Values of band gaps calculated for crystals of space group I-42m

We calculated the band gaps of 14 crystals of space group I-42m with TASK in GPAW 26.7.0 and list the results below. The calculations rest on structures relaxed earlier with r2SCAN. The mean atomic mass is independent of the calculations, being determined by the formula.

| crystal | band gap (eV) | mean atomic mass (u) |
|---|---|---|
| ZnCu2GeSe4 | 0.43 | 72.62 |
| GaAgHg2Se4 | 0.58 | 111.83 |
| Ga2CdSnAs4 | 0.71 | 83.78 |
| MgAg2SnTe4 | 0.82 | 108.64 |
| MgAg2SnSe4 | 1.08 | 84.33 |
| MgAg2SnS4 | 1.67 | 60.87 |
| Al3InSb4 | 1.78 | 85.35 |
| CdCu2SiS4 | 2.05 | 49.48 |
| Al3InAs4 | 2.55 | 61.93 |
| Al3InP4 | 2.61 | 39.96 |
| Mg2InAgS4 | 3.19 | 49.94 |
| Hf2TiSnO8 | 3.30 | 54.30 |
| LiMg2InS4 | 4.35 | 37.33 |
| ZrHf3O8 | 5.70 | 62.89 |

No crystal in the table exceeds ZrHf3O8 in band gap, at 5.70 eV, and none falls below ZnCu2GeSe4, at 0.43 eV. Ordered by band gap, the crystals fall roughly into the reverse order of mean atomic mass. The trend does not hold for ZrHf3O8 relative to CdCu2SiS4. The band gap is larger for ZrHf3O8 (5.70 eV) than for CdCu2SiS4 (2.05 eV), while the mean atomic mass is higher for ZrHf3O8 (62.89 u) than for CdCu2SiS4 (49.48 u). The same irregularity appears for MgAg2SnTe4 relative to ZnCu2GeSe4: a larger band gap of 0.82 eV, compared with 0.43 eV, goes with a higher mean atomic mass of 108.64 u, compared with 72.62 u.